### Films with (10-10) faces: band gap and electron affinity

We ran PBE+D3 calculations in CP2K 2026.2 for 9 films with (10-10) faces. The table shows the resulting band gap and electron affinity. The structures were relaxed beforehand with PBE.

| crystal | crystal structure | film | band gap (eV) | electron affinity (eV) |
|---|---|---|---|---|
| SiC(10-10) | wurtzite | 8.0 Å, H-capped | 3.11 | 1.9 |
| AlN(10-10) | – | 14 Å, Al at the surface | 2.69 | 3.0 |
| MgTe(10-10) | P6_3mc | 4.0 Å | 2.72 | 3.0 |
| ZnS(10-10) | wurtzite | 13.3 Å | 2.17 | 3.9 |
| Al4InN5(10-10) | – | 14 Å, In at the surface | 0.75 | 3.9 |
| Al3Ga3Sb3As2P(10-10) | P31m | 18.8 Å | 0.49 | 3.9 |
| GaInBiI(10-10) | P6_3mc | 13.2 Å | 0.31 | 4.5 |
| Zn3Te2O(10-10) | – | 11 Å, O at the surface | 0.58 | 4.6 |
| AlInS3(10-10) | R-3 | 7.3 Å | 1.46 | 5.0 |

- AlInS3(10-10) has the largest electron affinity, at 5.0 eV. SiC(10-10) has the smallest electron affinity, at 1.9 eV.
- Where the band gap is larger, the electron affinity is usually smaller.
- The trend fails for AlInS3(10-10) and Al3Ga3Sb3As2P(10-10). AlInS3(10-10) has the larger band gap of the two, 1.46 eV against 0.49 eV. Still, its electron affinity is larger, at 5.0 eV against 3.9 eV.
- The mean electron affinity is 4.5 eV for the 3 crystals that contain indium and 3.4 eV for the rest.